Point defects in crystals that contain zinc compared by maximum gap near the Fermi level, change in volume per atom and distance to the site's neighbours

The table lists maximum gap near the Fermi level, change in volume per atom and distance to the site's neighbours for 9 point defects in crystals that contain zinc. All values were calculated with PBEsol in the unnamed code.

```
crystal     crystal structure                      defect  max. gap near the Fermi level (eV)  change in volume (%)  mean distance to neighbours (Å)
MgZn3O4                  P3m1  Se-doped, cell of 32 atoms                               0.335                   4.5                           2.3420
Cu2ZnSnSe4              I-42m  Cd-doped, cell of 32 atoms                               0.245                   2.8                           2.6117
CaZnC2O6                  R-3  Ga-doped, cell of 40 atoms                               3.634                   2.1                           1.8158
ZnTe                   P6_422  Hg-doped, cell of 24 atoms                               0.260                   1.7                           2.8120
ZnCu2SiS4              Pmn2_1  Cd-doped, cell of 32 atoms                               1.280                   1.6                           2.5000
Zn3P2                P4_2/nmc  Se-doped, cell of 40 atoms                               0.292                   1.0                           2.4591
ZnCd4Te4Se              I-4m2  In-doped, cell of 50 atoms                               0.478                   0.8                           2.8565
Mg4ZnO5                  Immm   N-doped, cell of 50 atoms                               2.753                   0.3                           2.1121
Zn3Al2Se6                  R3   S-doped, cell of 44 atoms                               1.782                  -0.7                           2.3573
```

Of all the crystals here, In-doped ZnCd4Te4Se has the largest distance to the site's neighbours. Its value is 2.8565 Å. The smallest distance to the site's neighbours is that of Ga-doped CaZnC2O6, 1.8158 Å. There is a tendency here. Crystals with a larger distance to the site's neighbours mostly show a smaller maximum gap near the Fermi level. Cd-doped ZnCu2SiS4 goes against this. Its distance to the site's neighbours is larger than that of Se-doped MgZn3O4, 2.5000 Å against 2.3420 Å. Yet its maximum gap near the Fermi level is larger: 1.280 eV against 0.335 eV. Of the crystals listed, 3 contain oxygen. On average their distance to the site's neighbours is 2.0900 Å, against 2.5994 Å for the rest.